## Calculated longitudinal speed of sound and formation energy for crystals that contain europium

Below are the longitudinal speed of sound and formation energy of 8 crystals that contain europium. None of these numbers are measured. They come from PBE calculations done in the unnamed code.

```
crystal          longitudinal speed of sound (km/s)  formation energy (eV/atom)
Eu3Te2S (P-3m1)                                3.37                      -1.829
Eu3CdO4 (Pm-3m)                                4.42                      -2.359
SrEu3O4 (Pm-3m)                                4.79                      -2.760
Eu3CoO4 (Pm-3m)                                4.74                      -2.215
Eu2TeS (P4/mmm)                                3.52                      -1.836
CaEu (WC type)                                 2.62                       0.004
BaEu3O4 (Pm-3m)                                4.50                      -2.648
Ba3EuO4 (Pm-3m)                                4.43                      -2.522
```

The highest formation energy in the table belongs to CaEu (0.004 eV/atom), and the lowest to SrEu3O4 (-2.760 eV/atom). The formation energy and the longitudinal speed of sound broadly run in opposite directions here. A higher formation energy usually means a lower longitudinal speed of sound, though not in every case. An example that does not fit is Eu3CoO4 against Ba3EuO4: -2.215 eV/atom against -2.522 eV/atom in formation energy, but 4.74 km/s against 4.43 km/s in longitudinal speed of sound, so the longitudinal speed of sound of Eu3CoO4 is higher. Averaged over the 5 entries that contain oxygen, the formation energy is -2.501 eV/atom, compared with -1.220 eV/atom for the remaining ones.